Below are 7 crystals of space group Pm-3m that contain oxygen with their formation energy and lattice parameter a. I computed every value in SIESTA 5.4.2 at the vdW-DF-C09 level.

```
crystal  formation energy (eV/atom)  a (Å)
Sr3SiO                       -1.600  4.991
Ca3SiO                       -1.716  4.662
MgSc3O                       -1.389  4.452
Sc3ZnO                       -1.580  4.309
Sc3CuO                       -1.422  4.285
Mg3SiO                       -1.131  4.225
ZnCu3O4                      -0.990  4.206
```

The formation energy and the lattice parameter a tend to run against each other: where the formation energy is higher, the lattice parameter a is mostly smaller. Sr3SiO has a higher formation energy than Ca3SiO (-1.600 eV/atom against -1.716 eV/atom), yet its lattice parameter a is larger (4.991 Å against 4.662 Å).